### Results for crystals that contain silicon: maximum zone-centre phonon frequency without LO shift, minimum optical phonon frequency and mean nearest-neighbour distance

This table covers 8 crystals that contain silicon. Their maximum zone-centre phonon frequency without LO shift, minimum optical phonon frequency and mean nearest-neighbour distance come from PET-OMat-S calculations run in UPET 0.3.1.

| crystal | max. phonon at Γ, no LO shift (cm⁻¹) | min. optical phonon at Γ (cm⁻¹) | mean nearest-neighbour distance (Å) |
|---|---|---|---|
| HfSiSn2O8 (I-4) | 797.17 | 48.9 | 1.89 |
| HfPdRuSi2 (I-4m2) | 547.52 | 78.6 | 2.48 |
| Co2PdPt3Si3 (Amm2) | 417.28 | 33.0 | 2.39 |
| ZrMnSi2 (Pmn2_1) | 415.16 | 121.7 | 2.48 |
| CdW6SiSe6 (P-6) | 236.10 | -69.9 | 2.69 |
| LaSi (Cmcm) | 287.87 | 99.3 | 2.83 |
| Co2PtSi3 (P4/mmm) | 331.08 | -68.5 | 2.46 |
| Pd3IrSi4 (Pm) | 392.57 | 80.5 | 2.43 |

The minimum optical phonon frequency and the mean nearest-neighbour distance vary here without an evident connection. The minimum optical phonon frequency ranges from -69.9 cm⁻¹ for CdW6SiSe6 to 121.7 cm⁻¹ for ZrMnSi2.

Phonon frequencies below zero in this table are imaginary frequencies and mark the structure as unstable in this form.